Calculated band gap, electron affinity, mean nearest-neighbour distance and ionisation energy across films that contain sulfur

Using Quantum ESPRESSO 7.5 with PBE, we calculated the band gap, electron affinity, mean nearest-neighbour distance and ionisation energy of 17 films that contain sulfur, and the results are collected in the table.

| crystal | crystal structure | film | band gap (eV) | electron affinity (eV) | mean nearest-neighbour distance (Å) | ionisation energy (eV) |
|---|---|---|---|---|---|---|
| CsRbS(111) | – | 9 Å, Cs at the surface | 1.525 | 0.96 | 3.42 | 2.484 |
| LaSO(110) | Cmce | 8.1 Å | 1.936 | 1.85 | 2.21 | 3.786 |
| LaCuSO(100) | P4/nmm | 8.0 Å | 1.667 | 2.31 | 2.28 | 3.975 |
| SnPb4SeS4(100) | I4mm | 4.3 Å | 1.605 | 3.19 | 2.74 | 4.790 |
| Ge2TeS(010) | Cm | 8.1 Å | 0.960 | 3.99 | 2.52 | 4.953 |
| Rh2S3(0001) | R-3c | 7.9 Å | 0.211 | 4.90 | 2.29 | 5.114 |
| HgS(10-10) | wurtzite | 3.7 Å | 0.883 | 4.59 | 2.49 | 5.475 |
| ZrSO(001) | P2_13 | 5.7 Å | 2.337 | 3.21 | 2.12 | 5.544 |
| Cd5Te2Se2S(11-20) | R3m | 8.9 Å | 1.313 | 4.24 | 2.64 | 5.550 |
| BiS2(001) | C2/m | 4.4 Å | 1.458 | 4.12 | 2.41 | 5.578 |
| ZnHg2Se2S(010) | Cm | 4.2 Å | 1.454 | 4.14 | 2.41 | 5.596 |
| AgPS3(110) | C2/m | 22.6 Å | 1.361 | 4.32 | 2.15 | 5.684 |
| Cd3Se2S(100) | Imm2 | 6.5 Å | 1.524 | 4.20 | 2.56 | 5.723 |
| CdZnS2(10-10) | P6_3mc | 3.5 Å | 1.997 | 3.79 | 2.32 | 5.791 |
| Zn2Cd3Se3S2(010) | Cm | 8.3 Å | 1.627 | 4.21 | 2.43 | 5.842 |
| CdS(10-10) | wurtzite | 10.9 Å | 1.435 | 4.49 | 2.51 | 5.928 |
| HfPbS3(010) | Pnma | 3.8 Å | 2.304 | 4.10 | 2.45 | 6.405 |

Crystals with a larger band gap mostly have a smaller electron affinity, though there are exceptions. Consider HfPbS3(010) and CsRbS(111). Although the band gap of HfPbS3(010) is larger (2.304 eV against 1.525 eV), its electron affinity is larger: 4.10 eV against 0.96 eV. For CsRbS(111) and Cd3Se2S(100), the band gap hardly differs (1.525 eV against 1.524 eV), while the electron affinity does (0.96 eV against 4.20 eV).